### Computed elastic constant C33, linear thermal expansion coefficient at 300 K, Poisson's ratio and formation energy, crystals of space group P4/nmm

The table below lists the elastic constant C33, linear thermal expansion coefficient at 300 K, Poisson's ratio and formation energy of 7 crystals of space group P4/nmm, which I calculated with PET-OMAD-S in UPET 0.3.1.

\begin{tabular}{lrrrr}
\hline
crystal & C33 (GPa) & linear thermal expansion at 300 K (×10⁻⁶/K) & Poisson's ratio & formation energy (eV/atom) \\
\hline
ZrSiSe & 146.77 & 10 & 0.23 & -1.19 \\
KLiSe & 36.36 & 30 & 0.24 & -1.22 \\
SrHBr & 43.41 & 23 & 0.24 & -1.51 \\
ScCuAs2 & 134.93 & 11 & 0.27 & -0.76 \\
TaRuN & 420.38 & 6 & 0.28 & -0.73 \\
YAgSb2 & 80.75 & 17 & 0.29 & -0.68 \\
TiAg & 165.03 & 14 & 0.37 & -0.07 \\
\hline
\end{tabular}

The elastic constant C33 ranges from 36.36 GPa for KLiSe to 420.38 GPa for TaRuN. Sorting by elastic constant C33 roughly reverses the order by linear thermal expansion coefficient at 300 K, since higher elastic constants C33 tend to come with smaller linear thermal expansion coefficients at 300 K. TiAg and ZrSiSe go against this. TiAg has the higher elastic constant C33 of the two, 165.03 GPa compared with 146.77 GPa, but its linear thermal expansion coefficient at 300 K, 14 ×10⁻⁶/K, is larger than the 10 ×10⁻⁶/K of ZrSiSe.